I ran PET-OMAD-S calculations in UPET 0.3.1 for 12 crystals that contain tungsten and collected their formation energy, volume per atom and density in the table below.

| crystal | structure | formation energy (eV/atom) | volume per atom (Å³) | density (g/cm³) |
|---|---|---|---|---|
| ZrTi2W3N6 | P3m1 | −1.0248 | 10.1 | 11.25 |
| Ta3WN4 | P-3m1 | −1.0456 | 10.5 | 15.51 |
| Zr2AlWN4 | Cm | −1.0912 | 10.9 | 8.54 |
| HfWC2 | Fd-3m | −0.5073 | 11.1 | 14.47 |
| W2C | Pnnm | −0.0763 | 12.3 | 17.08 |
| WN | zinc blende | 0.0599 | 12.4 | 13.30 |
| W2Ge3 | I4/mmm | 0.1327 | 15.0 | 12.99 |
| TaAl2W3Mo2 | C2 | −0.1304 | 15.4 | 13.21 |
| WMo2 | I4/mmm | −0.0047 | 15.5 | 13.46 |
| W3Mo | P-1 | −0.0022 | 15.6 | 17.21 |
| TaWMo | Amm2 | −0.0955 | 16.1 | 15.81 |
| WSb2 | Pa-3 | 0.7983 | 24.4 | 9.69 |

No crystal in the table exceeds WSb2 in volume per atom (24.4 Å³), and none falls below ZrTi2W3N6 (10.1 Å³). Volume per atom and formation energy broadly move together. Most crystals with a larger volume per atom also have a higher formation energy. I find that TaWMo and WN break the tendency. TaWMo has the larger volume per atom (16.1 Å³ to 12.4 Å³), while its formation energy, −0.0955 eV/atom, is lower than that of WN, 0.0599 eV/atom. The same happens with Zr2AlWN4 and ZrTi2W3N6. Although Zr2AlWN4 has the larger volume per atom (10.9 Å³ versus 10.1 Å³), its formation energy is lower: −1.0912 eV/atom against −1.0248 eV/atom for ZrTi2W3N6. Crystals that contain nitrogen (4 of them) average 11.0 Å³ in volume per atom, while the remaining ones average 15.7 Å³.

These results say nothing about whether each crystal can be made. Some of the listed ones exist only on paper.